## Computed maximum zone-centre phonon frequency without LO shift, elastic constant C44 and elastic constant C33 for a set of crystals of space group I4/mcm

The table below lists the maximum zone-centre phonon frequency without LO shift, elastic constant C44 and elastic constant C33 of 8 crystals of space group I4/mcm, all calculated with PBEsol in GPAW.

```
crystal  max. phonon at Γ, no LO shift (cm⁻¹)  C44 (GPa)  C33 (GPa)
InTe                                    184.2      18.59       63.6
GaTlTe2                                 223.4      18.13       69.8
CsInSe2                                 225.1       9.47       73.7
NaGaTe2                                 229.4      11.33       74.7
KInSe2                                  230.3      10.39       76.7
NaGaSe2                                 284.1      13.16      104.6
NaGaS2                                  398.2      14.03      133.1
CuIr2                                   466.0      79.47      437.6
```

The maximum zone-centre phonon frequency without LO shift is highest for CuIr2 (466.0 cm⁻¹) and lowest for InTe (184.2 cm⁻¹). The ranking by maximum zone-centre phonon frequency without LO shift is identical to the ranking by elastic constant C33 for every crystal in the table. If we separate out the 3 crystals that contain tellurium, their mean maximum zone-centre phonon frequency without LO shift comes to 212.3 cm⁻¹, while the rest average 320.7 cm⁻¹.